### Crystals of space group F-43m: net spin moment per atom, formation energy and volume per atom

In this exercise we look at 9 crystals of space group F-43m. Their net spin moment per atom, formation energy and volume per atom were calculated with PBEsol, using GPAW, and are listed in the table. Only the formula is needed for the mean atomic mass, so it does not depend on the calculations.

| crystal | net moment per atom (μB) | formation energy (eV/atom) | mean atomic mass (u) | volume per atom (Å³) |
|---|---|---|---|---|
| Mn2PtMo | 1.147 | 0.146 | 100.23 | 13.7 |
| MnFeCoGe | 1.002 | -0.204 | 60.59 | 11.2 |
| MnNiPtGe | 0.983 | -0.206 | 95.34 | 13.3 |
| CaHfFe4 | 0.909 | 0.015 | 73.66 | 14.2 |
| ZnFe5O8 | 0.571 | -1.241 | 33.76 | 9.5 |
| BaNbCrPbO6 | 0.300 | -2.370 | 58.54 | 12.5 |
| NbNi4Sn | 0.125 | -0.222 | 74.40 | 12.8 |
| SrLiTiH6 | 0.111 | -0.203 | 16.50 | 12.1 |
| Co5C8 | 0.077 | 1.186 | 30.06 | 10.8 |

On the whole, the mean atomic mass is higher where the volume per atom is larger. The tendency does not hold for CaHfFe4 and MnNiPtGe: CaHfFe4 has the larger volume per atom, 14.2 Å³ against 13.3 Å³, but a lower mean atomic mass, 73.66 u against 95.34 u.

Likewise, SrLiTiH6 does not fit the pattern when set beside ZnFe5O8. Its volume per atom is larger (12.1 Å³ against 9.5 Å³), yet the mean atomic mass of SrLiTiH6 is lower than that of ZnFe5O8, 16.50 u against 33.76 u. At the top of the range of volume per atom is CaHfFe4 with 14.2 Å³. At the bottom is ZnFe5O8 with 9.5 Å³.